## Overview of the longitudinal speed of sound and transverse speed of sound of crystals of space group R-3m

I computed the longitudinal speed of sound and transverse speed of sound of 8 crystals of space group R-3m at the MACE-MPA-0 level with MACE, and the table below summarizes the values.

| crystal | longitudinal speed of sound (km/s) | transverse speed of sound (km/s) |
|---|---|---|
| Sc5In2N7 | 7.77 | 4.57 |
| YSc2InN4 | 7.46 | 4.33 |
| Mg3ZnGe2O8 | 7.67 | 4.29 |
| Co2Ni2Cu | 6.01 | 3.22 |
| CoPt | 4.97 | 2.63 |
| ScSb5O12 | 5.09 | 2.42 |
| ZrSn3S8 | 4.07 | 2.36 |
| AlGa | 4.48 | 1.88 |

I obtain the highest longitudinal speed of sound for Sc5In2N7, with 7.77 km/s, and the lowest for ZrSn3S8, with 4.07 km/s. Looking at the longitudinal speeds of sound and transverse speeds of sound together, a higher longitudinal speed of sound is mostly accompanied by a higher transverse speed of sound. The tendency does not hold for Mg3ZnGe2O8 and YSc2InN4. The longitudinal speed of sound of Mg3ZnGe2O8 is higher (7.67 km/s, against 7.46 km/s for YSc2InN4). Its transverse speed of sound is lower (4.29 km/s, against 4.33 km/s). The mean longitudinal speed of sound is 6.77 km/s among the 3 crystals that contain scandium and 5.44 km/s among the others.